Calculated surface energy and mean nearest-neighbour distance in films that contain copper

Calculated surface energy and mean nearest-neighbour distance are given here for 10 films that contain copper. The method is PET-OMat-S, and the program is UPET.

```
crystal          crystal structure   film  surface energy (J/m²)  mean nearest-neighbour distance (Å)
CoNiCu(010)                   Imm2  7.0 Å                  2.172                                2.448
NiCu2(010)                    Immm  7.0 Å                  1.905                                2.487
Cu5Ir(100)                    C2/m  6.3 Å                  1.624                                2.563
Al3NiCu2(10-10)              P-3m1  7.1 Å                  1.293                                2.481
AlCu(11-20)                   R-3m  5.5 Å                  1.224                                2.510
Al2Cu(100)                  I4/mcm  6.1 Å                  1.222                                2.512
Al3Cu(010)                    R-3m  5.6 Å                  0.986                                2.554
Cu3Sn(0001)               P6_3/mmc  6.5 Å                  0.966                                2.636
SrCuSb(11-20)             P6_3/mmc  8.9 Å                  0.721                                2.768
TiAl4Cu(100)                P4/nmm  8.0 Å                  0.618                                2.524
```

At 2.768 Å, SrCuSb(11-20) has the largest mean nearest-neighbour distance in the table. At the other end stands CoNiCu(010), with 2.448 Å. Where the mean nearest-neighbour distance is larger, the surface energy is usually lower. The tendency fails for Cu5Ir(100) and Al2Cu(100). The mean nearest-neighbour distance is 2.563 Å for Cu5Ir(100) and 2.512 Å for Al2Cu(100). The surface energy is 1.624 J/m² for Cu5Ir(100) and 1.222 J/m² for Al2Cu(100), so that of Cu5Ir(100) is higher. The comparison of Cu3Sn(0001) with TiAl4Cu(100) gives one more exception. The mean nearest-neighbour distance is 2.636 Å for Cu3Sn(0001) and 2.524 Å for TiAl4Cu(100), so Cu3Sn(0001) has the larger value. The surface energy is 0.966 J/m² for Cu3Sn(0001) and 0.618 J/m² for TiAl4Cu(100), which makes it higher for Cu3Sn(0001). The mean nearest-neighbour distance hardly separates Cu5Ir(100) (2.563 Å) from Al3Cu(010) (2.554 Å). The surface energy does, at 1.624 J/m² against 0.986 J/m².